## Table of volume per atom and density for crystals that contain tin

Calculations with GFN1-xTB in tblite yield the volume per atom and density for 16 crystals that contain tin. These values make up the table. The formula alone fixes the mean atomic mass listed in the table.

\begin{tabular}{lrrrr}
\hline
crystal & structure & volume per atom (Å³) & density (g/cm³) & mean atomic mass (u) \\
\hline
Si4SnC5 & P3m1 & 11.65 & 4.2 & 29 \\
Si5SnC4 & Cm & 13.47 & 3.8 & 31 \\
Si7Sn & C2/m & 22.94 & 2.9 & 39 \\
Si7Ge4SnC4 & P3m1 & 16.96 & 4.0 & 41 \\
Ti2MoSnS8 & C2/m & 18.84 & 4.2 & 47 \\
Si2Ge3Sn & P3m1 & 24.71 & 4.4 & 65 \\
Si4GeSn3 & P3m1 & 26.13 & 4.3 & 68 \\
Si4GeSn3 & Cm & 25.40 & 4.4 & 68 \\
SiGeSn & Imm2 & 25.74 & 4.7 & 73 \\
SiGeSn & P-3m1 & 26.00 & 4.7 & 73 \\
SiGeSn2 & Cm & 27.77 & 5.1 & 85 \\
Ge7Sn5 & P3 & 27.42 & 5.6 & 92 \\
GeSn & P3m1 & 28.52 & 5.6 & 96 \\
SiSn3 & R3m & 30.67 & 5.2 & 96 \\
Ge5Sn7 & Cm & 29.16 & 5.7 & 100 \\
Sn7C & P-43m & 28.07 & 6.2 & 105 \\
\hline
\end{tabular}

Crystals with a higher mean atomic mass tend to have a higher density as well. Si7Sn and Si4SnC5 form an exception. The mean atomic mass of Si7Sn (39 u) is higher than that of Si4SnC5 (29 u). Even so, the density of Si7Sn (2.9 g/cm³) is lower than that of Si4SnC5 (4.2 g/cm³). Density is mean atomic mass over volume per atom. The atoms of Si7Sn are heavier than those of Si4SnC5. The volume per atom of Si7Sn, at 22.94 Å³, exceeds that of Si4SnC5, at 11.65 Å³, by a greater factor. Hence Si7Sn is the less dense of the two. The 11 crystals that contain silicon have a mean density of 4.3 g/cm³. The others average 5.5 g/cm³. Among these crystals, Sn7C reaches the highest density. The crystal with the lowest density is Si7Sn.